## Defect formation energy and gap between filled and empty levels of point defects in crystals that contain tellurium

Using r2SCAN in GPAW 26.7.0, we computed the defect formation energy and gap between filled and empty levels of 13 point defects in crystals that contain tellurium. The table summarizes what came out.

```
crystal	crystal structure	defect	defect formation energy (eV)	gap between filled and empty levels (eV)
Pb3TeSe2	P2/m	Pb vacancy (site 4 of 4), cell of 23 atoms	2.3	0.0
CdTe	wurtzite	Te vacancy, cell of 35 atoms	2.1	1.2
BiSbTe2Se	–	Se-on-Te antisite (site 1 of 4), sheet, cell of 20 atoms	-0.1	1.0
SrGa2Te4	Cccm	Sr vacancy, cell of 27 atoms	6.0	0.0
K2Te	antifluorite	K vacancy, cell of 23 atoms	3.0	0.0
HgCdTe2	P3m1	Cd vacancy, cell of 35 atoms	2.6	0.0
MgPbTeSe	R3m	Te vacancy, cell of 27 atoms	1.9	0.8
MgCdTe2	P-4m2	Te interstitial, cell of 33 atoms	1.6	1.8
ZrGeTe4	Cmc2_1	Zr vacancy, cell of 35 atoms	5.4	0.0
CsRbTeSe4	Cm	Te-on-Se antisite (site 2 of 2), cell of 28 atoms	0.2	1.2
Cd5Te4Se	R3m	Te vacancy (site 3 of 4), cell of 29 atoms	3.0	0.9
ZnHgTeSe	P3m1	Se vacancy, cell of 35 atoms	2.0	0.6
BiSbTe3	–	Te vacancy (next to 4 Bi and 2 Sb), sheet, cell of 19 atoms	2.0	0.2
```

In most rows, a higher defect formation energy is paired with a smaller gap between filled and empty levels. Treat this as a tendency, not a rule. The Te vacancy in CdTe and the Te vacancy in MgPbTeSe go against this tendency. The defect formation energy of the Te vacancy in CdTe (2.1 eV) is higher than that of the Te vacancy in MgPbTeSe (1.9 eV), yet its gap between filled and empty levels (1.2 eV) is larger than the gap between filled and empty levels of the Te vacancy in MgPbTeSe (0.8 eV). The Te vacancy in Cd5Te4Se and the Te vacancy in BiSbTe3 form a further exception. The Te vacancy in Cd5Te4Se has 3.0 eV for its defect formation energy and the Te vacancy in BiSbTe3 has 2.0 eV, so the defect formation energy of the Te vacancy in Cd5Te4Se is higher. Even so, the Te vacancy in Cd5Te4Se has a gap between filled and empty levels of 0.9 eV, which is larger than the 0.2 eV of the Te vacancy in BiSbTe3. All defects here are neutral. Their energies refer to atoms exchanged with the pure elements.